The bulk modulus, mean nearest-neighbour distance and elastic constant C13 of 14 crystals of space group I-4m2 that contain boron were calculated with MACE-MPA-0 in MACE, and the results are collected in the following table. Only the mean atomic mass does not stem from the calculations, since the formula already determines it.

\begin{tabular}{lrrrr}
\hline
crystal & bulk modulus (GPa) & mean nearest-neighbour distance (Å) & mean atomic mass (u) & C13 (GPa) \\
\hline
AlB2N3 & 283.4 & 1.655 & 15.1 & 190 \\
AlB2PN2 & 156.3 & 1.752 & 17.9 & 120 \\
GaB2PN2 & 168.4 & 1.765 & 25.1 & 149 \\
MnFeB2 & 251.3 & 1.938 & 33.1 & 141 \\
FeCoB2 & 241.6 & 1.953 & 34.1 & 164 \\
TaNbB2O8 & 237.9 & 1.578 & 35.3 & 178 \\
CrMoB2 & 311.1 & 2.015 & 42.4 & 221 \\
MnMoB2 & 280.4 & 2.007 & 43.1 & 195 \\
FePdB2 & 220.8 & 1.997 & 46.0 & 200 \\
ErCoCuB2 & 155.3 & 2.168 & 62.3 & 108 \\
In2BAsP2 & 69.0 & 2.360 & 62.9 & 68 \\
Ga2BSbAs2 & 64.3 & 2.355 & 70.3 & 60 \\
WMoB2 & 417.3 & 2.105 & 75.4 & 317 \\
ErCoAuB2 & 163.9 & 2.195 & 89.0 & 112 \\
\hline
\end{tabular}

The bulk modulus is highest for WMoB2, at 417.3 GPa, and lowest for Ga2BSbAs2, at 64.3 GPa. The elastic constant C13 and the bulk modulus tend to rise together: where the elastic constant C13 is higher, the bulk modulus is usually higher too. One exception is FePdB2 compared with MnFeB2. Its elastic constant C13 of 200 GPa exceeds the 141 GPa of MnFeB2, while its bulk modulus of 220.8 GPa is lower than the 251.3 GPa of MnFeB2. Averaging the bulk modulus over the 3 crystals that contain molybdenum gives 336.3 GPa, compared with 182.9 GPa for the rest.